I ran PBEsol calculations in GPAW 26.7.0 for 9 zinc-doped crystals. The table gives the resulting maximum gap near the Fermi level, change in volume per atom and distance to the site's neighbours for each of them.

| crystal | crystal structure | defect | max. gap near the Fermi level (eV) | change in volume (%) | mean distance to neighbours (Å) |
|---|---|---|---|---|---|
| GaAs | I-4m2 | Zn-doped, −3% biaxial strain in the (001) plane, cell of 32 atoms | 0.51 | −0.2 | 2.39 |
| Al2SbP | P-4m2 | Zn-doped, cell of 32 atoms | 0.28 | −0.5 | 2.50 |
| AlP | wurtzite | Zn-doped, cell of 36 atoms | 1.77 | −0.3 | 2.35 |
| CdAs2 | I4_122 | Zn-doped, cell of 24 atoms | 0.26 | −2.0 | 2.54 |
| Al3Ga2SbAs4 | R3m | Zn-doped, cell of 30 atoms | 0.32 | −0.6 | 2.48 |
| GaAlAs2 | Cm | Zn-doped, cell of 32 atoms | 1.09 | −0.3 | 2.43 |
| Al2Ga5As7 | R3m | Zn-doped, cell of 42 atoms | 0.50 | −0.3 | 2.43 |
| AlGaSbAs | Pmm2 | Zn-doped, cell of 32 atoms | 0.20 | −0.4 | 2.52 |
| AlInAsP | R3m | Zn-doped, cell of 28 atoms | 1.25 | −1.8 | 2.38 |

The largest distance to the site's neighbours in the table belongs to Zn-doped CdAs2 (2.54 Å), the smallest to Zn-doped AlP (2.35 Å). As a rule, where the distance to the site's neighbours is larger, the maximum gap near the Fermi level is smaller. Among the exceptions I count Zn-doped CdAs2 and Zn-doped AlGaSbAs. Here the crystal with the larger distance to the site's neighbours, Zn-doped CdAs2 (2.54 Å against 2.52 Å), has the larger maximum gap near the Fermi level (0.26 eV against 0.20 eV). A mean distance to the site's neighbours of 2.50 Å holds for the 3 crystals that contain antimony, and one of 2.42 Å for all others.